For 10 films with (100) faces we calculated the ionisation energy, surface energy and electron affinity with PBE in VASP 6.6.1, and the results are gathered in the table below.

| crystal | crystal structure | film | ionisation energy (eV) | surface energy (J/m²) | electron affinity (eV) |
|---|---|---|---|---|---|
| Ga5Sb4As(100) | I-4m2 | 6.5 Å | 4.6 | 0.48 | 4.485 |
| ZnHg2Te2Se(100) | I-4m2 | 9.0 Å | 5.1 | 0.14 | 4.433 |
| YNbO4(100) | P2_1 | 10.4 Å | 6.8 | 0.84 | 3.921 |
| Zn5TeS4(100) | I-4m2 | 6.0 Å | 5.0 | 0.37 | 3.702 |
| Ga5Sb2As3(100) | C2 | 14.1 Å | 4.4 | 0.71 | 3.683 |
| GaAlN2(100) | Pmn2_1 | 6.3 Å | 5.8 | 1.90 | 3.639 |
| KAg3Se2(100) | C2/m | 7.5 Å | 4.0 | 0.34 | 3.623 |
| Lu2Si3N4O3(100) | P-42_1m | 7.6 Å | 4.5 | 2.39 | 3.231 |
| NaAlGe(100) | P4/nmm | 4.2 Å | 3.1 | 0.55 | 3.056 |
| LiBeAs(100) | P4/nmm | 7.5 Å | 4.1 | 0.58 | 2.823 |

On the whole, the ionisation energy follows the electron affinity: where the electron affinity is larger, the ionisation energy tends to be higher too. One exception to this is Ga5Sb4As(100), which has a larger electron affinity than GaAlN2(100) (4.485 eV against 3.639 eV), yet its ionisation energy of 4.6 eV is lower than the 5.8 eV of GaAlN2(100).